For 13 point defects in crystals that contain carbon, the change in volume per atom, distance to the site's neighbours and density of states near the Fermi level were calculated in VASP at the LDA level and are listed below.

```
crystal	crystal structure	defect	change in volume (%)	mean distance to neighbours (Å)	DOS within 0.4 eV of the Fermi level (states/eV per atom)
AlW3C2	P6_3/mmc	25% Ga	-0.2	2.8917	0.607
VC	rock salt	P-doped, cell of 32 atoms	3.4	2.2483	0.495
Ti2AlC	P6_3/mmc	25% Zn	-0.6	2.9108	0.486
TaNbMo2C2	P3m1	25% N	-0.2	2.0836	0.480
TaNbC2	P-6m2	O-doped, cell of 32 atoms	-0.2	2.1784	0.414
NbSiC2	P6_3mc	Sb-doped, cell of 32 atoms	0.9	2.1213	0.412
TaNbCN	R3m	Cl-doped, cell of 28 atoms	3.2	2.5334	0.387
Ta4NbC5	R-3m	25% Hf	1.9	2.2651	0.287
HfNbCN	R3m	25% O	0.7	2.3322	0.287
Hf2InC	P6_3/mmc	O-doped, cell of 32 atoms	-0.8	2.2499	0.279
GePb3C2	P3m1	25% B	0.3	2.3366	0.242
Hf4C3N	Pm-3m	O-doped, cell of 32 atoms	-0.3	2.3291	0.180
HfC	rock salt	Y-doped, cell of 32 atoms	1.4	2.3664	0.154
```

At the top of the change in volume per atom range sits P-doped VC with 3.4 %. At the bottom is O-doped Hf2InC with −0.8 %. There is no evident trend linking distance to the site's neighbours to change in volume per atom in the data below.